## Electron affinity, ionisation energy and minimum direct gap of films with (11-20) faces that contain iodine

This entry collects electron affinity, ionisation energy and minimum direct gap of 8 films with (11-20) faces that contain iodine. We calculated everything with HSE06@PBE, using GPAW. The crystal structures were relaxed beforehand with PBEsol.

| crystal | crystal structure | film | electron affinity (eV) | ionisation energy (eV) | minimum direct gap (eV) |
|---|---|---|---|---|---|
| KSr2AsI2(11-20) | P-6m2 | 6.7 Å | 2.2 | 3.0 | 0.87 |
| BaSrPI(11-20) | R3m | 6.9 Å | 2.1 | 3.5 | 1.46 |
| Ca2IN(11-20) | R-3m | 7.5 Å | 1.8 | 4.1 | 2.29 |
| Mg2AsI(11-20) | P3m1 | 6.2 Å | 3.8 | 5.3 | 1.59 |
| Zn2AsI(11-20) | P3m1 | 8.3 Å | 3.2 | 5.7 | 2.42 |
| Cd2PI(11-20) | P3m1 | 6.5 Å | 3.5 | 5.8 | 2.28 |
| Zn2PI(11-20) | P3m1 | 8.1 Å | 3.1 | 5.9 | 2.83 |
| Ag2IBr(11-20) | R3m | 8.9 Å | 3.9 | 6.7 | 2.83 |

The ionisation energy runs from 3.0 eV for KSr2AsI2(11-20) up to 6.7 eV for Ag2IBr(11-20). Roughly speaking, ionisation energy follows minimum direct gap: a larger minimum direct gap mostly goes with a higher ionisation energy. Compare Ca2IN(11-20) with Mg2AsI(11-20): minimum direct gap is 2.29 eV and 1.59 eV, ionisation energy is 4.1 eV and 5.3 eV. So Ca2IN(11-20) has the larger minimum direct gap but the lower ionisation energy. A close match in minimum direct gap doesn't mean a close ionisation energy. Compare Ca2IN(11-20) (2.29 eV, 4.1 eV) with Cd2PI(11-20) (2.28 eV, 5.8 eV).